### Computed volume per atom, Fermi velocity and formation energy of crystals that contain zirconium

We calculate the volume per atom, Fermi velocity and formation energy of 11 crystals that contain zirconium with RPBE, using SIESTA 5.4.2, and collect the results in the table below.

| crystal | structure | volume per atom (Å³) | mean Fermi velocity (×10⁵ m/s) | formation energy (eV/atom) |
|---|---|---|---|---|
| ZrTiN2 | P4/mmm | 11.22 | 7.1 | −1.740 |
| ZrTiSi2 | Pmmm | 16.77 | 4.1 | −0.489 |
| ZrHfCN | P3m1 | 12.67 | 5.1 | −1.244 |
| Zr2CuPt | P4/mmm | 18.51 | 3.5 | −0.544 |
| Zr2AgPt | P4/mmm | 20.00 | 3.5 | −0.474 |
| ZrGe2Sn | P-4m2 | 31.41 | 3.5 | 0.231 |
| ZrNbSi2 | Pmmm | 17.29 | 5.2 | −0.409 |
| ZrC | NiAs type | 13.23 | 7.1 | −0.777 |
| ZrHfSi2 | Pmmm | 18.43 | 4.2 | −0.489 |
| ZrTaC | R3m | 15.73 | 4.0 | −0.595 |
| ZrHfAsC | P3m1 | 16.69 | 3.0 | −0.814 |

In most cases a larger volume per atom comes with a higher formation energy. Zr2CuPt departs from this tendency. Its volume per atom is larger than that of ZrNbSi2 (18.51 Å³ against 17.29 Å³), but its formation energy is lower (−0.544 eV/atom against −0.409 eV/atom). The formation energy spans from −1.740 eV/atom for ZrTiN2 to 0.231 eV/atom for ZrGe2Sn.